**Lattice parameter a and minimum direct gap across a set of crystals with the cubic perovskite structure that contain fluorine**

The table lists 6 crystals with the cubic perovskite structure that contain fluorine together with their lattice parameter a and minimum direct gap, as calculated with WC in SIESTA 5.4.2.

| crystal | a (Å) | minimum direct gap (eV) |
|---|---|---|
| CsSnF3 | 4.6937 | 1.350 |
| CsPbF3 | 4.8387 | 2.757 |
| CsHgF3 | 4.5312 | 3.045 |
| CsSrF3 | 4.7388 | 6.396 |
| LiMgF3 | 3.8941 | 6.417 |
| CsCaF3 | 4.4683 | 7.229 |

- As a rough rule here, the larger the lattice parameter a, the smaller the minimum direct gap.
- CsPbF3 and CsSnF3 go against this. The lattice parameter a of CsPbF3 is larger (4.8387 Å versus 4.6937 Å), but its minimum direct gap, 2.757 eV, is larger than the 1.350 eV of CsSnF3.
- The minimum direct gap is largest for CsCaF3 and smallest for CsSnF3, with values of 7.229 eV and 1.350 eV.